Here are 8 point defects in crystals that contain phosphorus. The defect formation energy and maximum shift of a host atom in each row come from PBEsol calculations run in VASP.

| crystal | crystal structure | defect | defect formation energy (eV) | max. shift of a host atom (Å) |
|---|---|---|---|---|
| GaIn2P3 | I-4m2 | Ga-on-P antisite (next to 2 Ga and 2 In), −1% biaxial strain in the (001) plane, cell of 30 atoms | 2.2 | 0.23 |
| GaInSbP | Pmm2 | In-on-P antisite, cell of 32 atoms | 1.4 | 0.31 |
| Nb2AsP | Cc | Li interstitial, cell of 33 atoms | 0.9 | 0.16 |
| Ni2AsP | P-6m2 | Ni interstitial, cell of 37 atoms | 0.5 | 0.35 |
| SrCaPBr | P4/mmm | Ca-on-Sr antisite, cell of 32 atoms | 0.0 | 0.06 |
| Al4As3P | R3m | P-on-As antisite (site 1 of 3), cell of 32 atoms | -0.3 | 0.07 |
| NbP | I4_1md | H interstitial, cell of 37 atoms | -0.3 | 0.04 |
| AlGaInP3 | P3m1 | Al-on-Ga antisite (site 1 of 2), cell of 36 atoms | -0.4 | 0.01 |

The maximum shift of a host atom ranges from 0.01 Å for the Al-on-Ga antisite in AlGaInP3 up to 0.35 Å for the Ni interstitial in Ni2AsP. Crystals with a larger maximum shift of a host atom mostly have a higher defect formation energy too. Compare the Ni interstitial in Ni2AsP and the Ga-on-P antisite in GaIn2P3. The maximum shift of a host atom of the Ni interstitial in Ni2AsP is larger, 0.35 Å against 0.23 Å, but its defect formation energy is lower: 0.5 eV against 2.2 eV.